Density and shear modulus for a set of crystals that contain silver

Each row gives one of 16 crystals that contain silver. The columns hold the density and shear modulus, as calculated with PBEsol in VASP.

```
crystal       structure  density (g/cm³)  shear modulus (GPa)
AgAsS              Pnma              5.2                 13.7
In3Ni2Ag           Cmmm              8.6                 42.7
Al5NiAg2           Pmm2              5.6                 23.4
Cs2YAgCl6         Fm-3m              3.8                  9.9
Li2Ag            P6/mmm              4.3                 15.0
GaInAg2O4         P-3m1              7.3                 36.0
K3AgCl4           Pm-3m              2.8                 10.8
ZrCdAg2         Heusler              9.4                 36.8
ScAlCuAgS4          I-4              3.8                 13.5
Mg4GaInAg2S8       Amm2              3.5                 18.0
LiAgGeN2          P-4m2              6.0                 57.3
Zr2NiAg          P4/mmm              8.3                 32.2
TiAlAgIr          F-43m             10.4                 43.3
AgIO4            I4_1/a              6.1                 12.6
AlAgTe2           I-42d              5.4                 17.6
Y3ScAg4           Im-3m              7.0                 29.2
```

- Where the shear modulus is higher, the density is mostly higher too.
- Mg4GaInAg2S8 has a higher shear modulus than AgIO4, at 18.0 GPa against 12.6 GPa. Yet its density is lower, at 3.5 g/cm³ against 6.1 g/cm³.
- One more exception comes from LiAgGeN2 and Zr2NiAg. Although the shear modulus of LiAgGeN2 is higher at 57.3 GPa, compared with 32.2 GPa for Zr2NiAg, the density of LiAgGeN2 is lower at 6.0 g/cm³, compared with 8.3 g/cm³ for Zr2NiAg.
- The mean shear modulus is 15.1 GPa for the 3 crystals that contain sulfur. It is 28.2 GPa for the remaining ones.
- LiAgGeN2 has the highest shear modulus in the table, at 57.3 GPa. Cs2YAgCl6 has the lowest, at 9.9 GPa.